Calculated values of density of states near the Fermi level, degree of spin polarisation near the Fermi level and maximum atomic spin moment: crystals of two elements

The following values of density of states near the Fermi level, degree of spin polarisation near the Fermi level and maximum atomic spin moment for 9 crystals of two elements are calculated, not measured. The calculations used PBEsol as implemented in FLEUR. These calculations start from structures that had already been relaxed with PBE. Mean atomic masses are taken from the chemical formula rather than from the calculations.

| crystal | structure | DOS within 0.2 eV of the Fermi level (states/eV per atom) | mean atomic mass (u) | degree of spin polarisation (%) | max. spin moment of an atom (μB) |
|---|---|---|---|---|---|
| Au7Mo | Im-3m | 0.51 | 184 | 10.6 | 2.5 |
| CrAs | NiAs type | 0.62 | 63 | 25.8 | 2.4 |
| Co3Mo | P6_3/mmc | 0.92 | 68 | 1.9 | 0.3 |
| CoPd | P3m1 | 1.04 | 83 | 69.3 | 2.0 |
| Fe4Co | I4/mmm | 1.20 | 56 | 34.3 | 2.4 |
| MnCo3 | P2/m | 1.22 | 58 | 47.5 | 2.8 |
| FeIr3 | Cu3Au type | 1.30 | 158 | 29.8 | 2.7 |
| Mn3Ga | P6_3/mmc | 1.63 | 59 | 58.0 | 1.2 |
| Pr2O3 | P-3m1 | 2.45 | 66 | 100.0 | 1.9 |

Knowing the maximum atomic spin moment of a crystal in this set gives little indication of its density of states near the Fermi level. MnCo3 has the largest maximum atomic spin moment in the table, at 2.8 μB, while Co3Mo has the smallest, at 0.3 μB.